# Fermi velocity and density of states near the Fermi level across crystals of two elements

Below you'll find Fermi velocity and density of states near the Fermi level for 15 crystals of two elements. These are calculated values (revPBE, run in SIESTA 5.4.2). The crystal structures were relaxed beforehand with a different method, PBEsol. The values for mean atomic mass follow from the formula alone and weren't calculated.

```
crystal   structure  mean Fermi velocity (×10⁵ m/s)  DOS within 0.2 eV of the Fermi level (states/eV per atom)  mean atomic mass (u)
Be3Al         P-6m2                            8.61                                                      0.295                    14
Be3In         P-6m2                            7.95                                                      0.292                    35
TiSi           Cmmm                            4.70                                                      0.564                    38
NiSi2      fluorite                            6.72                                                      0.291                    38
Fe3Co        P4/mmm                            3.79                                                      0.509                    57
ScAg      CsCl type                            4.50                                                      0.814                    76
FePd        WC type                            3.50                                                      0.913                    81
TaCo3    Cu3Au type                            2.60                                                      0.961                    89
Fe3Pt    Cu3Au type                            3.27                                                      1.046                    91
FePd3    Cu3Au type                            3.21                                                      0.771                    94
NiAg3         P-6m2                            5.26                                                      0.582                    96
PdSb      NiAs type                            7.86                                                      0.450                   114
NiPt      CsCl type                            3.33                                                      1.610                   127
ZnAu      CsCl type                           15.63                                                      0.225                   131
TiIr3        I4/mmm                            3.84                                                      0.737                   156
```

At the top end for Fermi velocity is ZnAu with 15.63 ×10⁵ m/s. At the bottom is TaCo3 with 2.60 ×10⁵ m/s. Broadly, the crystals with a higher Fermi velocity are the ones with a lower density of states near the Fermi level, though there are exceptions. It doesn't hold for Be3Al and NiSi2. With 8.61 ×10⁵ m/s against 6.72 ×10⁵ m/s, Be3Al has the higher Fermi velocity of the two, yet its density of states near the Fermi level (0.295 states/eV per atom) is higher than that of NiSi2 (0.291 states/eV per atom). The same thing happens with ScAg and Fe3Co. The Fermi velocity of ScAg is higher than that of Fe3Co (4.50 ×10⁵ m/s vs. 3.79 ×10⁵ m/s), yet its density of states near the Fermi level is higher (0.814 states/eV per atom vs. 0.509 states/eV per atom). Split the table by whether the crystals contain iron: the 4 that do average 3.44 ×10⁵ m/s in Fermi velocity, the others 6.45 ×10⁵ m/s. A similar Fermi velocity doesn't mean a similar density of states near the Fermi level here. Fe3Pt and NiPt have 3.27 ×10⁵ m/s and 3.33 ×10⁵ m/s, but 1.046 states/eV per atom and 1.610 states/eV per atom.